## Sheets that contain oxygen: net spin moment per atom, density of states near the Fermi level, mean nearest-neighbour distance and layer spacing

Here we look at 7 sheets that contain oxygen. For each one, PBE+D3(BJ) calculations in VASP 6.6.1 gave the net spin moment per atom, density of states near the Fermi level, mean nearest-neighbour distance and layer spacing shown in the table.

| crystal | form | net moment per atom (μB) | DOS within 0.2 eV of the Fermi level (states/eV per atom) | mean nearest-neighbour distance (Å) | layer spacing (Å) |
|---|---|---|---|---|---|
| V2CO2 | 2 layers | 0.1 | 0.77 | 1.818 | 6.32 |
| CoO2 | turned 180°, O over O | 0.3 | 0.74 | 1.871 | 4.74 |
| CrNiO4 | 2 layers | 0.3 | 0.44 | 1.898 | 4.51 |
| Mn3CrO8 | 2 layers | 0.9 | 0.33 | 1.915 | 4.57 |
| CoSO | 3 layers | 0.1 | 0.89 | 2.026 | 4.55 |
| VBrClO | 2 layers | 0.2 | 0.35 | 2.134 | 6.18 |
| Ca2FeClO3 | 2 layers | 0.6 | 0.36 | 2.181 | 13.75 |

Compare the net spin moment per atom and density of states near the Fermi level columns: a larger net spin moment per atom tends to go with a lower density of states near the Fermi level. Not every pair follows this. For CoO2 and VBrClO the net spin moment per atom is 0.3 μB and 0.2 μB, and the density of states near the Fermi level is 0.74 states/eV per atom and 0.35 states/eV per atom, so CoO2 has the larger net spin moment per atom but the higher density of states near the Fermi level. Among these crystals, Mn3CrO8 has the lowest density of states near the Fermi level (0.33 states/eV per atom) and CoSO the highest (0.89 states/eV per atom).